**Table of crystals that contain rubidium with minimum direct gap, refractive index and minimum optical phonon frequency**

We calculated the minimum direct gap, refractive index and minimum optical phonon frequency of 19 crystals that contain rubidium. The method was PBEsol. The calculations ran in Quantum ESPRESSO. The mean atomic mass comes from the formula alone. No calculation was needed for it.

```
crystal                    minimum direct gap (eV)  long-wavelength refractive index  mean atomic mass (u)  min. optical phonon at Γ (cm⁻¹)
Rb3Sb2Cl9 (P321)                             2.397                              1.88                 58.50                           -32.42
Rb2PdC2 (P-3m1)                              1.516                              2.32                 60.28                            38.28
Rb2LaAgCl6 (Fm-3m)                           3.560                              1.77                 63.04                           -55.63
Rb2IBr (P4/mmm)                              3.923                              1.79                 94.44                            26.27
Rb2S (P6_3/mmc)                              2.057                              1.98                 67.67                            25.16
RbAu3Se2 (P-3m1)                             1.569                              2.73                139.05                            35.96
RbAsF6 (R-3)                                 4.952                              1.42                 34.30                            40.14
CsRbNaYCl6 (F-43m)                           5.056                              1.67                 54.30                           -40.59
CsRbIBr (P4/mmm)                             3.838                              1.65                106.30                            24.44
RbAuBr4 (P2_1/c)                             1.532                              2.12                100.34                            21.51
Cs3RbCl4 (Im-3m)                             4.986                              1.71                 78.25                            31.95
RbCdF3 (cubic perovskite)                    4.598                              1.57                 50.97                            54.20
RbScO2 (R-3m)                                3.636                              2.02                 40.61                            92.14
RbMgF3 (cubic perovskite)                    7.293                              1.50                 33.35                           143.14
Rb2S (antifluorite)                          2.465                              1.81                 67.67                            82.22
Rb3BrCl2 (P-3m1)                             4.427                              1.57                 67.87                            49.90
Rb4HCl3 (P4/mmm)                             3.449                              1.58                 56.15                            27.73
Rb2PtCl6 (Fm-3m)                             1.784                              1.83                 64.30                            45.33
RbNbO3 (P4mm)                                2.642                              2.07                 45.27                           109.77
```

RbAu3Se2 has the highest refractive index, with 2.73. RbAsF6 has the lowest, with 1.42. Compare the minimum direct gap with the refractive index. Where the minimum direct gap is larger, the refractive index tends to be lower. The tendency does not hold for Rb2IBr and Rb4HCl3. The minimum direct gap of Rb2IBr is 3.923 eV, that of Rb4HCl3 is 3.449 eV. The refractive index of Rb2IBr is 1.79, that of Rb4HCl3 is 1.58, so it is higher for Rb2IBr. RbScO2 and Rb2S (antifluorite) also depart from the tendency: RbScO2 has the larger minimum direct gap (3.636 eV against 2.465 eV), yet its refractive index is higher (2.02 against 1.81). Group the crystals by whether they contain fluorine. There are 3 that do, with a mean refractive index of 1.50. The others have a mean refractive index of 1.91.

Check the phonon table for negative frequencies. Each one stands for an imaginary frequency. Their presence means that this form of the structure is not stable.